Elastic constant C12 and elastic constant C11 of crystals of space group I4/m from calculation

We calculated the elastic constant C12 and elastic constant C11 of 11 crystals of space group I4/m with PBEsol as implemented in the unnamed plane-wave code, and the table that follows reports the values obtained.

```
crystal   C12 (GPa)  C11 (GPa)
Pd4W         175.24     346.14
Nb5CN4       207.76     591.92
Ti5Se4        78.80     146.45
Zr5Se4        62.26     120.07
BaPt4Si4     110.81     189.54
HfTi4N4      123.21     478.07
Ag4TeSe5      55.70     129.15
Ni4W         195.30     376.09
Hf5Se4        61.25     140.92
Au4W         189.22     249.30
Mg4VO5        89.21     325.82
```

The elastic constant C12 spans a range from 55.70 GPa for Ag4TeSe5 up to 207.76 GPa for Nb5CN4. On the whole, the elastic constant C11 is higher where the elastic constant C12 is higher, even if not every pair of crystals follows this pattern. One pair that departs from this trend is Au4W and HfTi4N4. Although the elastic constant C12 of Au4W is higher (189.22 GPa compared with 123.21 GPa), its elastic constant C11 of 249.30 GPa is lower than the 478.07 GPa found for HfTi4N4. If only the 4 crystals that contain selenium are considered, the average elastic constant C12 is 64.50 GPa, whereas the other crystals give an average of 155.82 GPa.